Here are the Young's modulus and linear thermal expansion coefficient at 300 K of 20 crystals of space group R-3m, as obtained from PBEsol calculations with VASP.

```
crystal   Young's modulus (GPa)  linear thermal expansion at 300 K (×10⁻⁶/K)
K4HgP2                    23.15                                         26.7
TlBiS2                    63.28                                         19.3
CdPb3Te4                  50.97                                         19.1
InAgSe2                   53.73                                         18.9
CdPb3Se4                  63.60                                         18.7
SnPbTe2                   72.57                                         18.6
Ba2NCl                    53.08                                         16.0
RbScS2                    80.26                                         14.8
KYO2                     134.60                                         12.6
CaHgO2                    48.83                                          8.9
TiCrC2                   515.93                                          7.6
YMg2B6                   306.45                                          7.4
ZrTiN2                   423.47                                          6.8
Mg2HfB6                  366.33                                          6.7
Ta2NbB6                  537.53                                          5.9
Zr2CN                    439.03                                          5.8
TiMo2B6                  476.50                                          5.6
TaNbC2                   553.06                                          5.3
LuZr2B6                  513.63                                          5.0
Ti2NbB6                  584.59                                          4.7
```

K4HgP2 sits at the low end with a Young's modulus of 23.15 GPa, and Ti2NbB6 at the high end with 584.59 GPa. There is a tendency for the Young's modulus to be lower where the linear thermal expansion coefficient at 300 K is larger. An exception to this is CdPb3Se4 compared with CaHgO2. Its linear thermal expansion coefficient at 300 K is larger (18.7 ×10⁻⁶/K against 8.9 ×10⁻⁶/K), and still its Young's modulus (63.60 GPa) is higher than that of CaHgO2 (48.83 GPa). The comparison of TiCrC2 with Mg2HfB6 likewise goes against the trend. The linear thermal expansion coefficient at 300 K of TiCrC2 is larger (7.6 ×10⁻⁶/K vs. 6.7 ×10⁻⁶/K), yet the Young's modulus of TiCrC2 is higher (515.93 GPa vs. 366.33 GPa).